## Comparing band gap, surface energy and electron affinity among films that contain oxygen

The following table gives calculated values for the band gap, surface energy and electron affinity of 13 films that contain oxygen. The calculations were carried out in the unnamed plane-wave code with PBE.

| crystal | crystal structure | film | band gap (eV) | surface energy (J/m²) | electron affinity (eV) |
|---|---|---|---|---|---|
| Rh2O3(0001) | R-3c | 7.0 Å | 0.31 | 1.19 | 4.566 |
| Ba2MnO3(001) | C2/c | 19.0 Å | 0.60 | 0.59 | 1.565 |
| AlInO3(11-20) | R3m | 8.2 Å | 1.45 | 1.16 | 4.975 |
| Ca2PbO4(010) | Pbam | 14.9 Å | 1.54 | 0.97 | 3.583 |
| ZrTi3O8(010) | Cmmm | 10.0 Å | 1.55 | 0.72 | 5.533 |
| NaLaO2(110) | I4_1/amd | 8.5 Å | 1.69 | 1.15 | 1.686 |
| ZnHgO2(11-20) | P3m1 | 3.4 Å | 1.90 | 0.21 | 4.150 |
| AlBiO3(11-20) | R3c | 10.8 Å | 2.41 | 1.08 | 3.312 |
| Ba2YNbO6(110) | Fm-3m | 12.0 Å | 2.53 | 1.15 | 2.694 |
| ScPO4(100) | I-4 | 11.4 Å | 2.76 | 0.84 | 3.816 |
| MoPbO4(001) | I4_1/a | 6.2 Å | 3.13 | 0.18 | 4.079 |
| HfO2(001) | rutile | 19.4 Å | 3.67 | 1.73 | 2.027 |
| Zr3HfO8(001) | Immm | 6.9 Å | 3.75 | 0.66 | 3.610 |

For the crystals listed, electron affinity and band gap appear to be unrelated. Among these crystals, the electron affinity is largest for ZrTi3O8(010) and smallest for Ba2MnO3(001), with values of 5.533 eV and 1.565 eV respectively.